# Computed maximum shift of a host atom and gap between filled and empty levels of point defects in crystals that contain cadmium

The data cover 11 point defects in crystals that contain cadmium. Their maximum shift of a host atom and gap between filled and empty levels were computed in VASP at the PBEsol level.

| crystal | crystal structure | defect | max. shift of a host atom (Å) | gap between filled and empty levels (eV) |
|---|---|---|---|---|
| CdGeH2O4 | Pm | Cd vacancy, cell of 31 atoms | 0.3 | 0.00 |
| MgCdHgS3 | P3m1 | H interstitial, cell of 25 atoms | 0.7 | 0.00 |
| Cd2PI | P3m1 | P interstitial, cell of 37 atoms | 2.0 | 0.00 |
| CdHgTeSe | Pmm2 | Te-on-Hg antisite, cell of 32 atoms | 0.5 | 0.00 |
| ZnCdSe2 | P-4m2 | Cd-on-Zn antisite, +3% biaxial strain in the (001) plane, cell of 32 atoms | 0.2 | 0.69 |
| CdGeAs2 | I-42d | As-on-Cd antisite, cell of 32 atoms | 0.0 | 0.00 |
| Zn4CdSe4S | R3m | Se interstitial, cell of 31 atoms | 1.2 | 0.94 |
| Cd6TeSe5 | R3 | Se vacancy (site 3 of 3), cell of 23 atoms | 0.7 | 0.99 |
| CdZnS2 | P3m1 | S vacancy (next to 1 Cd and 3 Zn), cell of 31 atoms | 1.0 | 1.27 |
| Zn2CdHgS4 | P3m1 | Cd-on-Zn antisite (site 1 of 2), +2.4% biaxial strain in the (0001) plane, cell of 32 atoms | 0.2 | 0.69 |
| HgCdTe2 | R3m | Te-on-Hg antisite, cell of 28 atoms | 0.3 | 0.37 |

The P interstitial in Cd2PI has the largest maximum shift of a host atom, with 2.0 Å. The As-on-Cd antisite in CdGeAs2 has the smallest, with 0.0 Å. The gap between filled and empty levels and the maximum shift of a host atom show no clear relation in this table.